I used UPET 0.3.1 with PET-OMAD-S to calculate the surface energy and mean nearest-neighbour distance of 18 films with (11-20) faces that contain tellurium. The table collects the results.

```
crystal	crystal structure	film	surface energy (J/m²)	mean nearest-neighbour distance (Å)
CdHgTeS(11-20)	P3m1	8.7 Å	0.14	2.562
Cd2HgTe2Se(11-20)	P3m1	4.5 Å	0.20	2.662
CdHg2Te3(11-20)	P3m1	6.9 Å	0.21	2.773
Ge4SnTe2S3(11-20)	R3m	4.0 Å	0.22	2.522
ZnCdTe2(11-20)	P3m1	9.0 Å	0.22	2.642
ZnCd2Hg2Te5(11-20)	R3m	6.9 Å	0.23	2.720
Mg2Cd3Te5(11-20)	R3m	4.6 Å	0.26	2.734
GeSnTeS(11-20)	R3m	8.2 Å	0.27	2.582
Cd2HgTeS2(11-20)	P3m1	6.4 Å	0.28	2.534
ZnTe(11-20)	wurtzite	8.7 Å	0.28	2.581
GeSnTeSe(11-20)	R3m	8.4 Å	0.29	2.682
Zn2TeSe(11-20)	P3m1	6.2 Å	0.29	2.441
MgTe(11-20)	wurtzite	9.1 Å	0.31	2.737
ZnCdTeSe(11-20)	R3m	15.3 Å	0.32	2.514
BeCdTeSe(11-20)	P3m1	6.2 Å	0.33	2.327
SnPb4Te4Se(11-20)	R3m	6.8 Å	0.48	2.909
AgSbTe2(11-20)	R-3m	6.4 Å	0.50	2.869
Pb4TeSeS2(11-20)	R3m	6.6 Å	0.53	2.749
```

The mean nearest-neighbour distance and the surface energy do not appear to be related in any clear way here. No crystal here has a surface energy above that of Pb4TeSeS2(11-20) (0.53 J/m²) or below that of CdHgTeS(11-20) (0.14 J/m²). A similar mean nearest-neighbour distance does not mean a similar surface energy here: MgTe(11-20) (2.737 Å) and Pb4TeSeS2(11-20) (2.749 Å) have a surface energy of 0.31 J/m² and 0.53 J/m². Averaged over the 5 crystals that contain mercury, the surface energy is 0.21 J/m². For the rest it is 0.33 J/m².